For 17 films with (100) faces, we calculated the surface energy and mean nearest-neighbour distance with SevenNet-0, using SevenNet, and gathered the results in the table.

```
crystal	crystal structure	film	surface energy (J/m²)	mean nearest-neighbour distance (Å)
Al4GaN5(100)	C2/m	8.4 Å	3.595	1.91
AlGaO3(100)	C2/m	5.9 Å	0.397	1.83
LaCu2Ge2(100)	I4/mmm	6.3 Å	0.962	2.56
ZrTiO4(100)	C2/m	10.1 Å	1.036	1.98
La4BiSb(100)	I4mm	9.4 Å	0.490	3.29
Ga2O3(100)	C2/m	18.2 Å	0.457	1.89
NbAlO4(100)	C2/m	11.7 Å	1.282	1.88
Fe3C(100)	Pnma	7.5 Å	2.887	1.94
AlFeF5(100)	Immm	9.0 Å	0.590	1.83
OsSb2(100)	Pnnm	6.0 Å	1.536	2.58
GaNi2Bi(100)	Pmn2_1	8.1 Å	0.898	2.49
Si2GeC(100)	Pmn2_1	5.0 Å	0.864	1.99
LiCuO2(100)	C2/m	7.5 Å	0.191	1.91
Zr2CN(100)	P4/nmm	8.2 Å	2.561	2.25
YSc2In2N5(100)	C2/m	9.5 Å	1.558	2.21
BaAl4(100)	I4/mmm	6.9 Å	0.577	2.85
Al3Ga2As5(100)	Imm2	6.1 Å	0.578	2.44
```

Knowing the surface energy of a crystal here tells you little about its mean nearest-neighbour distance.